## Computed mean nearest-neighbour distance and work function of films that contain cobalt

Calculations with PBE in Quantum ESPRESSO supplied the mean nearest-neighbour distance and work function shown here for 8 films that contain cobalt.

```json
[
  {"crystal": "FeCoPt2(110)", "crystal structure": "Pmmm", "film": "4.4 Å", "mean nearest-neighbour distance (Å)": 2.5644, "work function (eV)": 5.20},
  {"crystal": "GaCo(110)", "crystal structure": "CsCl type", "film": "12.2 Å", "mean nearest-neighbour distance (Å)": 2.4570, "work function (eV)": 4.82},
  {"crystal": "CdCo2Si(110)", "crystal structure": "P4/mmm", "film": "5.9 Å", "mean nearest-neighbour distance (Å)": 2.4295, "work function (eV)": 4.45},
  {"crystal": "Fe3CoPd(0001)", "crystal structure": "–", "film": "8 Å, Pd at the surface", "mean nearest-neighbour distance (Å)": 2.4393, "work function (eV)": 4.40},
  {"crystal": "LiCoO2(11-20)", "crystal structure": "R-3m", "film": "5.7 Å", "mean nearest-neighbour distance (Å)": 1.8849, "work function (eV)": 4.40},
  {"crystal": "MnCoSi(100)", "crystal structure": "Pnma", "film": "5.7 Å", "mean nearest-neighbour distance (Å)": 2.3009, "work function (eV)": 4.00},
  {"crystal": "CoSi(001)", "crystal structure": "P2_13", "film": "6.7 Å", "mean nearest-neighbour distance (Å)": 2.3043, "work function (eV)": 4.57},
  {"crystal": "CoPd(001)", "crystal structure": "Fd-3m", "film": "5.6 Å", "mean nearest-neighbour distance (Å)": 2.4746, "work function (eV)": 4.77}
]
```

Work function and mean nearest-neighbour distance tend to rise together here: where the work function is larger, the mean nearest-neighbour distance is usually larger too. For CoSi(001) (work function 4.57 eV, mean nearest-neighbour distance 2.3043 Å) and Fe3CoPd(0001) (work function 4.40 eV, mean nearest-neighbour distance 2.4393 Å), the tendency fails: the larger work function belongs to CoSi(001), yet its mean nearest-neighbour distance is smaller. Averaged over the 3 crystals that contain silicon, the work function is 4.34 eV. For the rest, it is 4.72 eV. Values of work function range from 4.00 eV for MnCoSi(100) up to 5.20 eV for FeCoPt2(110).